Computed formation energy and volume per atom for a set of crystals that contain silicon

The table below lists the formation energy and volume per atom of 10 crystals that contain silicon, calculated with MACE-MPA-0 in MACE. The mean atomic mass in the table is not a calculated result but follows directly from the chemical formula.

| crystal | formation energy (eV/atom) | mean atomic mass (u) | volume per atom (Å³) |
|---|---|---|---|
| TiSi (Pnma) | −0.767 | 38.0 | 14.7 |
| Si5Sn (Pm) | 0.088 | 43.2 | 22.7 |
| YRu2Si2 (I4/mmm) | −0.916 | 69.4 | 17.0 |
| Si3Sn (C2/m) | 0.091 | 50.7 | 23.7 |
| Fe3Si (Fm-3m) | −0.296 | 48.9 | 11.2 |
| Co2Si3Ge (Pn-3m) | −0.378 | 45.8 | 13.5 |
| Ni3PtSi4 (R3) | −0.427 | 60.4 | 12.1 |
| ZrHfSi4Sn2O16 (P-4m2) | −2.765 | 36.5 | 11.1 |
| SiGe2Sn (C2/m) | 0.065 | 73.0 | 24.9 |
| SiSn3O8 (Pmm2) | −1.961 | 42.7 | 11.4 |

At 24.9 Å³, the volume per atom of SiGe2Sn is the largest in the set. At the other end, ZrHfSi4Sn2O16 has a volume per atom of 11.1 Å³. The volume per atom and the formation energy broadly move together: crystals with a larger volume per atom mostly show a higher formation energy. Compare YRu2Si2 with Fe3Si: the former has the larger volume per atom, at 17.0 Å³ against 11.2 Å³, but its formation energy of −0.916 eV/atom is lower than the −0.296 eV/atom of Fe3Si. Averaged over the 5 crystals that contain tin, the volume per atom is 18.8 Å³. The remaining crystals average 13.7 Å³. For Fe3Si, the volume per atom is 11.2 Å³ and the formation energy −0.296 eV/atom. For ZrHfSi4Sn2O16, the figures are 11.1 Å³ and −2.765 eV/atom, so a similar volume per atom comes with a clearly different formation energy.